Table of maximum atomic spin moment, density of states near the Fermi level and degree of spin polarisation near the Fermi level for crystals of three elements

The table lists the maximum atomic spin moment, density of states near the Fermi level and degree of spin polarisation near the Fermi level of 8 crystals of three elements, calculated with PBEsol in VASP 6.6.1. Before the calculations, each structure was relaxed using PBE. The mean atomic mass was obtained from the formula and is not an output of the runs.

```
crystal    structure  max. spin moment of an atom (μB)  mean atomic mass (u)  DOS within 0.2 eV of the Fermi level (states/eV per atom)  degree of spin polarisation (%)
ScCo4Si        P-6m2                               1.4                 51.46                                                      1.204                            59.56
Mn3Fe2Ni5     P4/mmm                               3.5                 57.00                                                      0.969                            63.39
Mn2HgPb       P4/mmm                               3.8                129.42                                                      0.967                            59.24
Fe4CoNi         Amm2                               2.7                 56.83                                                      0.955                            65.53
CoCu2Ag         C2/m                               1.6                 73.47                                                      0.918                            62.54
Zr2CrB2       P4/mbm                               0.9                 51.21                                                      0.727                            43.60
MnAl3Ni4       Im-3m                               3.3                 46.33                                                      0.565                            23.29
KTiS2           R-3m                               0.8                 37.77                                                      0.484                            50.02
```

Crystals with a larger maximum atomic spin moment mostly have a higher mean atomic mass as well. MnAl3Ni4 and ScCo4Si go against this tendency. MnAl3Ni4 has the larger maximum atomic spin moment (3.3 μB against 1.4 μB), yet its mean atomic mass is lower: 46.33 u against 51.46 u. Averaged over the 3 crystals that contain manganese, the maximum atomic spin moment is 3.5 μB. For the rest it is 1.5 μB.